### Computed band gap, density and mean nearest-neighbour distance for crystals that contain rubidium

Below are 11 crystals that contain rubidium. The band gap, density and mean nearest-neighbour distance shown for them are r2SCAN results from VASP 6.6.1.

```
crystal,structure,band gap (eV),density (g/cm³),mean nearest-neighbour distance (Å)
RbCd6Au4,P-6m2,0.000,10.21,2.88
RbCa2AsSe,I-4m2,0.664,2.60,2.92
Rb2IBr,P4/mmm,4.563,3.37,3.60
RbLiH2,P4/mmm,2.403,1.99,2.70
RbKW2O6,Fm-3m,0.000,7.89,2.14
CsRb3Au7Sn2,R3m,0.000,8.32,2.95
RbSbO3,cubic perovskite,0.000,6.49,2.18
Rb6IBr5,C2/m,4.515,3.92,3.57
Rb3BiCl6,Fm-3m,4.448,2.95,3.01
RbIn6Au4,P-6m2,0.000,9.97,2.94
RbK2BiI6,Fm-3m,3.164,3.46,3.40
```

In the table, Rb2IBr has the largest mean nearest-neighbour distance. That value is 3.60 Å. At the other end sits RbKW2O6, with 2.14 Å. Now compare the band gap with the mean nearest-neighbour distance. Crystals whose band gap is larger mostly have a larger mean nearest-neighbour distance too. This is a tendency, not a strict rule. RbLiH2 and CsRb3Au7Sn2 break the pattern. The band gap of RbLiH2 is larger: 2.403 eV against 0.000 eV. But its mean nearest-neighbour distance is smaller: 2.70 Å against 2.95 Å.

Whether all of these crystals can be made is a separate question. Calculations like these do not answer it. Some of the crystals exist only on paper.